**Films with (110) faces: work function and density of states near the Fermi level**

This table contains calculated values of the work function and density of states near the Fermi level for 10 films with (110) faces. The calculations were made with WC in SIESTA 5.4.2. Structures relaxed beforehand with r2SCAN were used.

| crystal | crystal structure | film | work function (eV) | DOS within 0.2 eV of the Fermi level (states/eV per atom) |
|---|---|---|---|---|
| PdAsSe(110) | P2_13 | 12.9 Å | 5.1 | 0.41 |
| NbVO4(110) | I4_1md | 7.0 Å | 4.9 | 0.46 |
| VRh8(110) | I4/mmm | 11.3 Å | 4.8 | 1.35 |
| NbWGe4(110) | C2/m | 12.4 Å | 4.7 | 0.48 |
| PtSi(110) | Pnma | 9.1 Å | 4.7 | 0.33 |
| AlGaNi2(110) | Heusler | 8.1 Å | 4.7 | 0.48 |
| TiTaRu2(110) | P4/mmm | 6.5 Å | 4.4 | 0.77 |
| PdSn4(110) | Ccce | 11.2 Å | 4.0 | 0.40 |
| SrCu2Sb2(110) | P4/nmm | 9.0 Å | 3.9 | 0.43 |
| ZrTiNbN3(110) | I4mm | 6.6 Å | 2.5 | 0.42 |

No clear relation between the density of states near the Fermi level and the work function is seen in this table. Among the crystals listed, the work function is largest for PdAsSe(110) at 5.1 eV and smallest for ZrTiNbN3(110) at 2.5 eV.